Table of defect formation energy and maximum shift of a host atom for a set of point defects in crystals that contain silicon

Calculations with PET-OMAD-S in UPET have now been completed for 12 point defects in crystals that contain silicon, and the table presents the resulting defect formation energy and maximum shift of a host atom.

```
crystal     crystal structure                                                                        defect  defect formation energy (eV)  max. shift of a host atom (Å)
PdPtSi2                P2_1/m                                           Pt-on-Pd antisite, cell of 32 atoms                         -0.21                           0.04
SiGe                     C2/m  Si-on-Ge antisite, −1% biaxial strain in the (11-20) plane, cell of 36 atoms                          0.00                           0.04
ZnCu2SiSe4                I-4                                           Zn-on-Si antisite, cell of 32 atoms                          0.32                           0.10
Ti3NbSi2C2               Pmm2                                           Si-on-Nb antisite, cell of 32 atoms                          0.34                           0.31
NaAlSi                 P4/nmm                                           Si-on-Al antisite, cell of 24 atoms                          0.62                           0.07
Si4GeC3                 P-43m                                           Ge-on-Si antisite, cell of 32 atoms                          0.85                           0.07
SiGe2Sn                  Pmm2                                              H interstitial, cell of 33 atoms                          0.94                           0.51
SiGe9                     R3m                                              H interstitial, cell of 41 atoms                          1.16                           0.48
TlPt5Si                P4/mmm   Pt interstitial, +2.25% biaxial strain in the (001) plane, cell of 29 atoms                          1.41                           0.18
CaMgSi2Ge2                R3m                                              C interstitial, cell of 25 atoms                          2.00                           0.71
Si5C                     P3m1                                    Si vacancy (site 1 of 5), cell of 23 atoms                          2.10                           0.44
PtSi                     Pnma                                             Pt interstitial, cell of 33 atoms                          3.42                           0.37
```

The table shows a tendency for maximum shift of a host atom and defect formation energy to increase together, though not without exceptions. The comparison of the H interstitial in SiGe2Sn with the Pt interstitial in PtSi runs against this tendency. Although the maximum shift of a host atom of the H interstitial in SiGe2Sn is larger, at 0.51 Å compared with 0.37 Å, its defect formation energy of 0.94 eV is lower than the 3.42 eV of the Pt interstitial in PtSi. The energies listed are for neutral defects, the atoms being exchanged with the pure elements.